Below are 10 crystals that contain nitrogen. Their effective electron mass, mean nearest-neighbour distance, minimum direct gap and effective hole mass come from r2SCAN+rVV10 calculations run in the unnamed plane-wave code.

```
crystal	structure	electron mass (mₑ)	mean nearest-neighbour distance (Å)	minimum direct gap (eV)	hole mass (mₑ)
Al3B5P2N6	P3m1	0.1	1.706	0.359	0.12
YSc3AlN5	R3m	0.3	2.227	1.472	0.41
AlGa2BN4	Cm	0.3	1.741	3.337	0.61
MgZnSi2N4	Pc	0.4	1.815	4.582	1.13
Sc6InN7	C2/m	0.4	2.227	1.313	0.47
Si3Ge3N8	Cc	0.4	1.750	4.153	1.47
Si3N4	P6_3/m	0.5	1.730	5.180	1.00
B6AsN5	R32	0.7	1.507	2.066	0.45
Ga2BrN	P-6m2	0.9	2.268	0.938	1.27
AgCNO	Cm	0.9	1.443	2.571	1.57
```

The mean nearest-neighbour distance is largest for Ga2BrN (2.268 Å) and smallest for AgCNO (1.443 Å). The minimum direct gaps do not follow the mean nearest-neighbour distances in any clear way in these data. Al3B5P2N6 and Si3N4 have nearly the same mean nearest-neighbour distance, 1.706 Å and 1.730 Å, yet their minimum direct gaps clearly differ: 0.359 eV and 5.180 eV.